Set out below are the formation energy, elastic constant C12 and lattice parameter a of 8 crystals with the Heusler structure that contain silicon. Every value was calculated with MACE 0.3.16, using MACE-MPA-0.

| crystal | formation energy (eV/atom) | C12 (GPa) | a (Å) |
|---|---|---|---|
| MnCo2Si | -0.45 | 156.8 | 5.606 |
| VMn2Si | -0.55 | 166.4 | 5.684 |
| V2MnSi | -0.28 | 170.8 | 5.767 |
| FeNi2Si | -0.24 | 187.4 | 5.679 |
| MnMo2Si | -0.15 | 201.4 | 5.986 |
| FeCo2Si | -0.35 | 210.9 | 5.615 |
| MnW2Si | 0.09 | 220.2 | 6.031 |
| Ni2RuSi | -0.02 | 222.7 | 5.749 |

There is a general tendency for the formation energy to be higher in those crystals whose elastic constant C12 is higher. Compare FeCo2Si with FeNi2Si. With 210.9 GPa against 187.4 GPa, FeCo2Si has a higher elastic constant C12, yet its formation energy of -0.35 eV/atom is lower than the -0.24 eV/atom of FeNi2Si. The extremes of elastic constant C12 are found in Ni2RuSi (222.7 GPa) and MnCo2Si (156.8 GPa). Those crystals that contain manganese, 5 in number, average 183.1 GPa in elastic constant C12, whereas the rest average 207.0 GPa.